The Fermi velocities of 12 crystals that contain niobium appear in the table that follows. They come from calculations with PBE, carried out in ABINIT 10.8.3. All geometries were taken from earlier relaxations with PBEsol. The mean atomic mass is simply worked out from the formula, and so stands apart from the calculated values.

\begin{tabular}{lrrr}
\hline
crystal & structure & mean Fermi velocity (×10⁵ m/s) & mean atomic mass (u) \\
\hline
TaNbC2 & P4/mmm & 8.7 & 74 \\
NbC & rock salt & 8.2 & 52 \\
TaNbMo2 & Heusler & 7.6 & 116 \\
TaNbSi2 & Immm & 7.5 & 83 \\
NbMo3 & Cmmm & 7.2 & 95 \\
ZrNbC2 & R-3m & 6.3 & 52 \\
ZrNbMo2 & Heusler & 5.5 & 94 \\
TiNbMo2 & Heusler & 5.1 & 83 \\
NbCu & CsCl type & 4.2 & 78 \\
NbN & zinc blende & 3.8 & 53 \\
Nb2GeS & Imm2 & 3.4 & 73 \\
TaNbC2 & Imm2 & 3.3 & 74 \\
\hline
\end{tabular}

- Of all the crystals listed, TaNbC2 (P4/mmm) has the highest Fermi velocity (8.7 ×10⁵ m/s) and TaNbC2 (Imm2) the lowest (3.3 ×10⁵ m/s).
- Knowing the mean atomic mass of a crystal in this table tells us little about its Fermi velocity.
- The mean atomic mass hardly distinguishes NbC (52 u) from NbN (53 u), yet their Fermi velocities differ markedly, at 8.2 ×10⁵ m/s and 3.8 ×10⁵ m/s.